### The formation energy, volume per atom, band gap on the k-point mesh and maximum atomic spin moment of crystals of space group C2/m that contain oxygen from calculations

Below, the table shows the formation energy, volume per atom, band gap on the k-point mesh and maximum atomic spin moment of 14 crystals of space group C2/m that contain oxygen, as we calculate them with PBE+U in VASP 6.6.1. Zero stands for any gap under 0.1 eV.

| crystal | formation energy (eV/atom) | volume per atom (Å³) | gap on the k-point mesh (eV) | max. spin moment of an atom (μB) |
|---|---|---|---|---|
| MgFe4Ag3O8 | -1.327 | 11.53 | 0.4 | 4.26 |
| Mn4CoNi3O12 | -1.448 | 9.66 | 0.5 | 3.12 |
| Ba2Mn3Pd7O14 | -1.465 | 13.97 | 0.0 | 4.52 |
| TlFe5O8 | -1.503 | 12.12 | 0.8 | 4.29 |
| Cs4K2Mn2O5 | -1.505 | 25.22 | 0.9 | 4.42 |
| Li3Mn5Ag4O12 | -1.595 | 12.14 | 0.8 | 3.86 |
| FeWSn2O6 | -1.769 | 13.46 | 1.9 | 3.75 |
| Li2Mn2BiO6 | -1.903 | 12.50 | 0.3 | 3.83 |
| V4Pd2O9F2 | -1.973 | 12.06 | 0.0 | 1.40 |
| Rb2Ca2FeO4 | -2.161 | 18.62 | 1.3 | 3.75 |
| Li2MnO3 | -2.196 | 8.58 | 2.0 | 3.09 |
| Ti4Mn2Ag3O13 | -2.384 | 11.94 | 0.0 | 3.56 |
| Na2V9O19 | -2.412 | 11.76 | 0.0 | 1.13 |
| Ca3V2O8 | -2.994 | 13.68 | 3.5 | 0.00 |

MgFe4Ag3O8 has the highest formation energy in the table (-1.327 eV/atom), and Ca3V2O8 has the lowest formation energy (-2.994 eV/atom). The maximum atomic spin moment and the formation energy mostly rise together: a larger maximum atomic spin moment usually comes with a higher formation energy.

Li3Mn5Ag4O12 does not follow this trend. Its maximum atomic spin moment is larger than that of Mn4CoNi3O12 (3.86 μB against 3.12 μB), but its formation energy is lower (-1.595 eV/atom against -1.448 eV/atom). If we split the table, the 3 crystals that contain vanadium reach a mean formation energy of -2.460 eV/atom, and the rest reach -1.751 eV/atom.